# Results for crystals of space group P-6m2 that contain phosphorus: elastic constant C12, maximum zone-centre phonon frequency without LO shift and Debye temperature

The table below lists the elastic constant C12, maximum zone-centre phonon frequency without LO shift and Debye temperature of 8 crystals of space group P-6m2 that contain phosphorus, all calculated with MACE-MPA-0 in MACE.

| crystal | C12 (GPa) | max. phonon at Γ, no LO shift (cm⁻¹) | elastic Debye temperature (K) |
|---|---|---|---|
| Y4P2O3 | 75.74 | 533 | 354.63 |
| Nb2P3 | 73.62 | 478 | 488.59 |
| Ta2P3 | 77.71 | 396 | 357.21 |
| Mg2PCl | 51.94 | 306 | 321.12 |
| Mo2AsP | 101.86 | 275 | 527.61 |
| Nb2AsP | 101.48 | 270 | 505.44 |
| Ta2AsP | 126.27 | 264 | 399.64 |
| Sr2Au2AsP | 45.80 | 176 | 232.49 |

There is a rough trend that the elastic constant C12 is higher where the Debye temperature is higher. Nb2P3 and Ta2P3 go the other way. Although the Debye temperature of Nb2P3 (488.59 K) is higher than that of Ta2P3 (357.21 K), the elastic constant C12 of Nb2P3 (73.62 GPa) is lower than that of Ta2P3 (77.71 GPa).

In terms of elastic constant C12, Sr2Au2AsP sits at the low end with 45.80 GPa and Ta2AsP at the high end with 126.27 GPa. Looking at the 4 crystals that contain arsenic, their elastic constant C12 averages 93.85 GPa. The other crystals average 69.75 GPa.